# Crystals of space group P3m1: volume per atom, Debye temperature, formation energy and density

This entry collects volume per atom, Debye temperature, formation energy and density of 8 crystals of space group P3m1. We calculated everything with PBE, using ABINIT.

| crystal | volume per atom (Å³) | elastic Debye temperature (K) | formation energy (eV/atom) | density (g/cm³) |
|---|---|---|---|---|
| AlGaSbAs | 26.777 | 299.7 | −0.2556 | 4.5 |
| MgZn2SeS2 | 22.303 | 310.7 | −0.9724 | 3.7 |
| NaLi5Sb2 | 21.491 | 308.7 | −0.5893 | 2.9 |
| Al3P2N | 17.193 | 569.0 | −0.5941 | 2.5 |
| Al2PN | 15.262 | 620.6 | −0.6823 | 2.7 |
| YScInN3 | 13.098 | 551.5 | −1.0708 | 6.1 |
| ScAl2InN4 | 12.935 | 573.8 | −0.9832 | 4.3 |
| MgGeN2 | 12.299 | 583.5 | −0.3806 | 4.2 |

The Debye temperature runs from 299.7 K for AlGaSbAs up to 620.6 K for Al2PN. Debye temperature and volume per atom tend to move in opposite directions here: where the Debye temperature is higher, the volume per atom is mostly smaller. Compare Al2PN with ScAl2InN4: Debye temperature is 620.6 K and 573.8 K, volume per atom is 15.262 Å³ and 12.935 Å³. So Al2PN has the higher Debye temperature but the larger volume per atom. On average, the Debye temperature is 579.7 K for the 5 crystals that contain nitrogen and 306.4 K for the others. Keep in mind that these calculations say nothing about whether every crystal here can actually be made. Some exist only on paper.